Below are calculated transverse speed of sound and elastic constant C33 for 16 crystals that contain phosphorus. The calculations used PBEsol and ran in Quantum ESPRESSO.

```
crystal           transverse speed of sound (km/s)  C33 (GPa)
NaP3 (R-3m)                                   1.01      19.99
AlPSe4 (I-4)                                  1.85      35.48
BPS4 (I-4)                                    3.33      67.56
In3As2P (I-4m2)                               2.29      83.15
In3AsP2 (I-4m2)                               2.44      88.83
NaCaP (P-62m)                                 3.76      99.96
BaCd2P2 (P-3m1)                               2.47     100.50
Ga3SbP2 (I-4m2)                               2.98     111.80
Al2AsP (P-4m2)                                3.73     117.64
Ga2AsP (P-4m2)                                3.17     122.37
AlGaInP3 (P3m1)                               3.30     156.94
AlGa2AsP2 (P3m1)                              3.44     162.04
Ga2BP3 (I-4m2)                                4.14     191.31
InB3P4 (P-4m2)                                4.57     257.77
AlB2AsP2 (P3m1)                               3.75     275.22
B4AsPN2 (P-42m)                               6.90     474.72
```

B4AsPN2 has the highest elastic constant C33 in the table, at 474.72 GPa. NaP3 has the lowest, at 19.99 GPa. Sort the crystals by elastic constant C33, and the transverse speed of sound mostly climbs along with it. AlGaInP3 and NaCaP go against the trend. The elastic constant C33 is 156.94 GPa for AlGaInP3 and 99.96 GPa for NaCaP. But the transverse speed of sound is 3.30 km/s for AlGaInP3 and 3.76 km/s for NaCaP, so it is lower for AlGaInP3. 5 crystals in the table contain boron. Their mean elastic constant C33 is 253.32 GPa. For the rest, it is 99.88 GPa.